# Comparing band gap and electron affinity across films with (11-20) faces

We calculated band gap and electron affinity for 9 films with (11-20) faces. The method was RPBE and the program was SIESTA. The results are collected in the table below. The atomic positions and cell shapes had already been relaxed with PBEsol. The present calculations start from those structures.

```
crystal	crystal structure	film	band gap (eV)	electron affinity (eV)
ZnSnN2(11-20)	P3m1	6.8 Å	0.248	4.6
AlIn2AsP2(11-20)	P3m1	6.1 Å	0.610	4.5
GaInN2(11-20)	P3m1	6.7 Å	1.085	4.1
TaCuO3(11-20)	R-3c	7.8 Å	1.399	4.0
ZnHgSeS(11-20)	P3m1	6.1 Å	1.970	3.8
Ga4InSb5(11-20)	R3m	8.8 Å	0.738	3.6
ZnHg4Se5(11-20)	R3m	4.3 Å	1.799	3.4
MgZn3S4(11-20)	P3m1	7.7 Å	3.355	2.9
LaMg2TaO6(11-20)	R-3	5.6 Å	3.686	2.0
```

LaMg2TaO6(11-20) has the largest band gap in the table, 3.686 eV. At the other end, ZnSnN2(11-20) has the smallest band gap, 0.248 eV. Most crystals with a larger electron affinity have a smaller band gap. This is a tendency, not a strict rule. The tendency does not hold everywhere. Take TaCuO3(11-20) and Ga4InSb5(11-20). The electron affinity of TaCuO3(11-20) is 4.0 eV and that of Ga4InSb5(11-20) is 3.6 eV, so TaCuO3(11-20) has the larger electron affinity. Even so, the band gap of TaCuO3(11-20) is larger than that of Ga4InSb5(11-20), 1.399 eV compared with 0.738 eV.